## A comparison of maximum gap near the Fermi level and distance to the site's neighbours across antimony-doped crystals

The table below collects the maximum gap near the Fermi level and distance to the site's neighbours of 11 antimony-doped crystals, all of which were calculated with PBE in the unnamed plane-wave code.

```
crystal     crystal structure                             defect  max. gap near the Fermi level (eV)  mean distance to neighbours (Å)
CdSnPb4Te6              P-3m1         Sb-doped, cell of 36 atoms                                0.51                            3.156
Si4SnC5                  P3m1         Sb-doped, cell of 70 atoms                                1.01                            2.077
NbWTe4                      –  Sb-doped, sheet, cell of 36 atoms                                0.46                            2.801
Cd2Hg2SeS3                R3m         Sb-doped, cell of 32 atoms                                0.26                            2.719
HfSiO4               I4_1/amd         Sb-doped, cell of 48 atoms                                2.47                            1.959
HfSnO4               I4_1/amd         Sb-doped, cell of 24 atoms                                0.66                            2.310
Hf2SiGeO8                 I-4         Sb-doped, cell of 60 atoms                                2.53                            1.998
ScTaPb2O6                Amm2         Sb-doped, cell of 30 atoms                                2.47                            2.045
ZnCdGeSnO6                 R3         Sb-doped, cell of 40 atoms                                1.30                            2.053
Si7Ge8Sn                   Cm         Sb-doped, cell of 32 atoms                                0.25                            2.684
TiSiO4                     P2         Sb-doped, cell of 36 atoms                                2.00                            1.977
```

The largest distance to the site's neighbours in the table is found for Sb-doped CdSnPb4Te6, namely 3.156 Å, and the smallest for Sb-doped HfSiO4, namely 1.959 Å. Looking across the table, the distance to the site's neighbours is mostly smaller where the maximum gap near the Fermi level is larger, even if this does not hold for every pair of crystals. The comparison between Sb-doped CdSnPb4Te6 and Sb-doped Si7Ge8Sn does not fit this picture. The maximum gap near the Fermi level of Sb-doped CdSnPb4Te6 is 0.51 eV, larger than the 0.25 eV of Sb-doped Si7Ge8Sn, but the distance to the site's neighbours of Sb-doped CdSnPb4Te6 is larger, at 3.156 Å compared with 2.684 Å. Averaging the distance to the site's neighbours separately gives 2.057 Å for the 6 crystals that contain oxygen and 2.687 Å for the rest of the table.